Below are calculated minimum direct gaps for 8 crystals of space group C2/m. Method: PW91, program: GPAW. The geometries used here were relaxed with PBE first. The mean atomic mass column isn't a calculated result. It follows directly from the formula.

```
crystal,minimum direct gap (eV),mean atomic mass (u)
In2Si2O7,2.7,36.16
Ga2O3,1.9,37.49
AlBiO3,1.5,56.79
Li3SbAs2O6,0.7,32.37
LiHf2BiO6,3.2,66.89
In2O3,0.6,55.53
Si4Ge,0.9,36.99
ScGaO3,3.4,32.54
```

Sorting by minimum direct gap tells little about mean atomic mass. The two look unrelated in this set. Of all the crystals here, In2O3 has the smallest minimum direct gap, 0.6 eV, and ScGaO3 the largest, 3.4 eV.